Nitrogen interstitials: calculated defect formation energy and maximum shift of a host atom

The values in the table below are the defect formation energy and maximum shift of a host atom of 14 nitrogen interstitials, calculated with MACE-MPA-0 using MACE.

```
crystal   crystal structure                            defect  defect formation energy (eV)  max. shift of a host atom (Å)
SrMg2N2                P4mm  N interstitial, cell of 31 atoms                           0.1                          0.792
Sc3In2N5               C2/m  N interstitial, cell of 31 atoms                           2.9                          0.656
MgAu              CsCl type  N interstitial, cell of 33 atoms                           1.2                          0.505
NiSi2              fluorite  N interstitial, cell of 25 atoms                           0.8                          0.454
Al2Cu          antifluorite  N interstitial, cell of 25 atoms                           0.5                          0.378
Nb                      bcc  N interstitial, cell of 33 atoms                          -2.7                          0.377
CrMo2N3               P-6m2  N interstitial, cell of 25 atoms                           4.3                          0.292
FeP                    Pnma  N interstitial, cell of 33 atoms                           2.1                          0.289
Al5Ag2                 R-3m  N interstitial, cell of 29 atoms                          -1.0                          0.218
RuAs2                  Pnnm  N interstitial, cell of 25 atoms                           2.1                          0.169
Ge3N4                  P31c  N interstitial, cell of 29 atoms                           3.6                          0.152
Al5Ga2                 R-3m  N interstitial, cell of 29 atoms                          -1.3                          0.133
CuPt                   R-3m  N interstitial, cell of 33 atoms                           2.5                          0.131
Al                      fcc  N interstitial, cell of 28 atoms                          -1.1                          0.126
```

Between the defect formation energy and the maximum shift of a host atom I can see no clear relation in this table. The largest maximum shift of a host atom belongs to the N interstitial in SrMg2N2 and the smallest maximum shift of a host atom belongs to the N interstitial in Al, with values of 0.792 Å and 0.126 Å. The 4 crystals that contain nitrogen have a mean maximum shift of a host atom of 0.473 Å, while the others average 0.278 Å.

The defect energies are for neutral defects, with atoms exchanged with the pure elements.